We now look at 8 crystals of four elements. Their minimum optical phonon frequency and band gap, as given below, come from LDA calculations carried out in SIESTA 5.4.2. Unlike the other columns, the mean atomic mass needs no calculation of the crystal. The formula fixes it.

```
crystal             min. optical phonon at Γ (cm⁻¹)  band gap (eV)  mean atomic mass (u)
SnPbSbH (Amm2)                               -27.45           0.00                112.17
ZnCd2Hg2Te5 (Imm2)                            17.42           0.17                132.94
Ga4Te2SeS (P3m1)                              23.61           0.19                 80.64
AlIn2Sb2N (I-4m2)                             33.73           0.00                 85.69
AlInAsP (P3m1)                                59.67           1.27                 61.92
GaBSbP (P3m1)                                 76.88           0.64                 58.32
BaSrNb2O6 (P4/mmm)                            88.54           0.00                 50.68
ScTaAl2As2 (F222)                            101.22           0.00                 71.62
```

In this table, the mean atomic mass and the band gap show no clear relation to each other. Band gaps calculated with LDA are usually smaller than measured ones. The negative values in the phonon table should not be read literally. They represent imaginary frequencies, which signal that this form of the structure is not stable.